Films that contain indium, electron affinity and minimum direct gap

The table lists electron affinity and minimum direct gap for 7 films that contain indium, all calculated with PBE in PySCF 2.15.1. Geometries: taken from a prior relaxation with LDA.

```
crystal          crystal structure                     film  electron affinity (eV)  minimum direct gap (eV)
In5Bi2Sb3(110)                   –  11 Å, Bi at the surface                     3.6                     0.59
AlIn2Sb3(11-20)               P3m1                    4.5 Å                     3.6                     1.41
In5Sb3As2(110)                   –  11 Å, As at the surface                     4.0                     0.54
InAs(110)              zinc blende                   10.7 Å                     4.0                     0.74
InSb(11-20)               wurtzite                    6.8 Å                     4.2                     1.05
In5Sb3P2(110)                    –   11 Å, P at the surface                     4.3                     0.39
AgInTe2(110)                 I-42d                    6.7 Å                     4.4                     0.98
```

Plotted against the electron affinity, the minimum direct gap would show no clear pattern for these entries.